Point defects in crystals that contain germanium and their change in volume per atom and distance to the site's neighbours

Here are 11 point defects in crystals that contain germanium. The columns show change in volume per atom and distance to the site's neighbours. These are calculated values. The method is PBEsol, and the program is GPAW 26.7.0.

| crystal | crystal structure | defect | change in volume (%) | mean distance to neighbours (Å) |
|---|---|---|---|---|
| SiGeSn | P3m1 | 25% Ga | -3.39 | 2.483 |
| Si2GeC | P3m1 | 25% P | -1.60 | 2.258 |
| SiGe2Sn | P-4m2 | Ga-doped, cell of 32 atoms | -1.40 | 2.451 |
| Ge7Sn | Cm | P-doped, cell of 32 atoms | -0.34 | 2.460 |
| Ge | P6_3/mmc | 12.5% Ga | 0.22 | 2.479 |
| Rb2Zn3GeAs4 | C222 | 12.5% S | 0.38 | 2.512 |
| Si5Ge7 | P3m1 | Ga-doped, cell of 36 atoms | 0.44 | 2.434 |
| SiGe5 | P-3m1 | 3.33% In | 0.94 | 2.571 |
| Si3Ge4Sn | Amm2 | 12.5% Sb, +2.4% biaxial strain in the (001) plane | 1.85 | 2.666 |
| SiGe11 | Cm | Sb-doped, cell of 24 atoms | 3.61 | 2.643 |
| SiGe | Amm2 | 25% Sb, +1.5% biaxial strain in the (10-10) plane | 4.33 | 2.603 |

The top value of the change in volume per atom belongs to SiGe with 25% Sb: 4.33 %. The bottom value belongs to SiGeSn with 25% Ga: -3.39 %. A larger change in volume per atom mostly goes with a larger distance to the site's neighbours. The link is not strict. An exception is Ga-doped Si5Ge7 compared with SiGeSn with 25% Ga. Its change in volume per atom is larger: 0.44 % versus -3.39 %. Its distance to the site's neighbours is smaller: 2.434 Å versus 2.483 Å.